For each of 14 crystals of space group P-4m2, the table gives band gap and lattice parameter a. The values come from calculations with PW91, carried out in GPAW.

| crystal | band gap (eV) | a (Å) |
|---|---|---|
| GaAlAs2 | 0.8 | 4.06 |
| Hg2SeS | 0.0 | 4.34 |
| In4SbAsP2 | 0.0 | 4.36 |
| GaInSb2 | 0.0 | 4.52 |
| HgCdTe2 | 0.0 | 4.68 |
| Cd2SeS | 0.7 | 4.28 |
| Zr3HfO8 | 4.1 | 3.61 |
| Mg2SeS | 2.8 | 4.13 |
| In2AsP | 0.0 | 4.28 |
| ZnCdTe2 | 0.7 | 4.49 |
| GaAlN2 | 2.6 | 3.18 |
| GaInP2 | 0.7 | 4.05 |
| GaInAs2 | 0.0 | 4.21 |
| Zn2SeS | 1.5 | 3.95 |

Crystals with a larger band gap tend to have a smaller lattice parameter a. Against the trend, ZnCdTe2, although its band gap (0.7 eV) is larger than that of GaInAs2 (0.0 eV), has a lattice parameter a of 4.49 Å, which is larger than the 4.21 Å of GaInAs2. Splitting the table into the 3 crystals that contain cadmium and the rest gives a mean lattice parameter a of 4.48 Å for the first group and 4.06 Å for the second.

The band gaps given here, calculated with PW91, are expected to be smaller than measured band gaps in most cases.